**Results for crystals that contain boron: volume per atom, maximum atomic spin moment and formation energy**

The table lists the volume per atom, maximum atomic spin moment and formation energy of 10 crystals that contain boron, calculated with PBE+U in VASP. The column for mean atomic mass is taken from the formula of each crystal rather than calculated.

| crystal | structure | volume per atom (Å³) | mean atomic mass (u) | max. spin moment of an atom (μB) | formation energy (eV/atom) |
|---|---|---|---|---|---|
| SrNiBO4 | Ccc2 | 15.1 | 31.59 | 2.1 | -2.342 |
| Ba3Cr3B2O12 | P-62m | 12.7 | 39.08 | 2.4 | -2.643 |
| Mg3Co3B4O12 | R3 | 11.0 | 22.04 | 2.7 | -2.496 |
| Mg3MnB2O8 | Pmc2_1 | 9.7 | 19.82 | 3.3 | -2.785 |
| MnNi3B2O8 | Pmc2_1 | 9.6 | 27.19 | 3.5 | -1.954 |
| Fe4B6O15 | R3 | 11.5 | 21.13 | 4.3 | -2.361 |
| EuMn6Fe6B6 | R-3m | 10.8 | 46.40 | 6.7 | -0.191 |
| Gd4Ni13B4 | Cmmm | 13.6 | 68.35 | 6.9 | -0.349 |
| Gd2FeRh5B2 | P4/mbm | 14.6 | 90.65 | 6.9 | -0.570 |
| Gd4B2C3 | Pbam | 18.2 | 76.29 | 7.0 | -0.162 |

Crystals with a larger maximum atomic spin moment mostly have a higher formation energy as well. Mg3MnB2O8 goes against this tendency. Its maximum atomic spin moment is larger than that of SrNiBO4 (3.3 μB against 2.1 μB), yet its formation energy is lower (-2.785 eV/atom against -2.342 eV/atom). The largest maximum atomic spin moment in the table belongs to Gd4B2C3 (7.0 μB), the smallest to SrNiBO4 (2.1 μB). Among the 6 crystals that contain oxygen, the maximum atomic spin moment averages 3.0 μB. The other crystals average 6.9 μB.